Computed density and volume per atom of crystals that contain zinc

Using VASP 6.6.1 with PBE+D4, I obtained density and volume per atom for 7 crystals that contain zinc. These are listed in the table.

| crystal | structure | density (g/cm³) | volume per atom (Å³) |
|---|---|---|---|
| ZnS | P6_3mc | 4.15 | 19.50 |
| EuZn2P2 | P-3m1 | 6.01 | 19.04 |
| ZnRe | WC type | 14.68 | 14.23 |
| ZnS | wurtzite | 4.14 | 19.52 |
| ZnAu | CsCl type | 13.98 | 15.58 |
| ZnO | P4_2/mnm | 5.34 | 12.64 |
| ZnSe | zinc blende | 5.27 | 22.76 |

I find the highest density for ZnRe (14.68 g/cm³) and the lowest for ZnS (wurtzite) (4.14 g/cm³). As a rule, the volume per atom is smaller where the density is higher, though not in every case.

An exception is ZnAu: its density (13.98 g/cm³) is higher than that of ZnO (5.34 g/cm³), yet its volume per atom (15.58 Å³) is larger than that of ZnO (12.64 Å³). The higher density of ZnAu compared with ZnO comes from its heavier atoms alone (131 u against 41 u on average). Density equals mean atomic mass over volume per atom, and here the mass difference outweighs the larger volume per atom of ZnAu. Although the density of ZnO (5.34 g/cm³) is close to that of ZnSe (5.27 g/cm³), their volumes per atom differ clearly, at 12.64 Å³ and 22.76 Å³.